### Summary of surface energy and ionisation energy for films with (10-10) faces

Below are the surface energy and ionisation energy of 13 films with (10-10) faces. All values were calculated with LDA in VASP 6.6.1.

```json
[
  {"crystal": "CdTe(10-10)", "crystal structure": "wurtzite", "film": "15.7 Å", "surface energy (J/m²)": 0.3, "ionisation energy (eV)": 5.380},
  {"crystal": "MgTe(10-10)", "crystal structure": "wurtzite", "film": "7.9 Å", "surface energy (J/m²)": 0.4, "ionisation energy (eV)": 6.025},
  {"crystal": "CdO(10-10)", "crystal structure": "wurtzite", "film": "12.4 Å", "surface energy (J/m²)": 1.0, "ionisation energy (eV)": 5.897},
  {"crystal": "AlInS3(10-10)", "crystal structure": "P6_3/mmc", "film": "6.8 Å", "surface energy (J/m²)": 0.4, "ionisation energy (eV)": 6.058},
  {"crystal": "AlAs(10-10)", "crystal structure": "wurtzite", "film": "3.4 Å", "surface energy (J/m²)": 0.7, "ionisation energy (eV)": 5.808},
  {"crystal": "ZnS(10-10)", "crystal structure": "P6_3mc", "film": "4.3 Å", "surface energy (J/m²)": 1.0, "ionisation energy (eV)": 5.066},
  {"crystal": "GaAs(10-10)", "crystal structure": "wurtzite", "film": "13.7 Å", "surface energy (J/m²)": 0.7, "ionisation energy (eV)": 5.027},
  {"crystal": "AlP(10-10)", "crystal structure": "wurtzite", "film": "13.3 Å", "surface energy (J/m²)": 1.0, "ionisation energy (eV)": 5.825},
  {"crystal": "InP(10-10)", "crystal structure": "wurtzite", "film": "10.7 Å", "surface energy (J/m²)": 0.7, "ionisation energy (eV)": 5.290},
  {"crystal": "InN(10-10)", "crystal structure": "wurtzite", "film": "12.2 Å", "surface energy (J/m²)": 1.5, "ionisation energy (eV)": 5.394},
  {"crystal": "GaP(10-10)", "crystal structure": "wurtzite", "film": "6.6 Å", "surface energy (J/m²)": 0.8, "ionisation energy (eV)": 5.442},
  {"crystal": "NbSiC2(10-10)", "crystal structure": "P6_3mc", "film": "5.5 Å", "surface energy (J/m²)": 1.9, "ionisation energy (eV)": 5.306},
  {"crystal": "GaInO3(10-10)", "crystal structure": "P6_3/mmc", "film": "11.4 Å", "surface energy (J/m²)": 1.2, "ionisation energy (eV)": 6.284}
]
```

The lowest surface energy in the table belonged to CdTe(10-10) (0.3 J/m²), the highest to NbSiC2(10-10) (1.9 J/m²). The values showed no evident connection between surface energy and ionisation energy.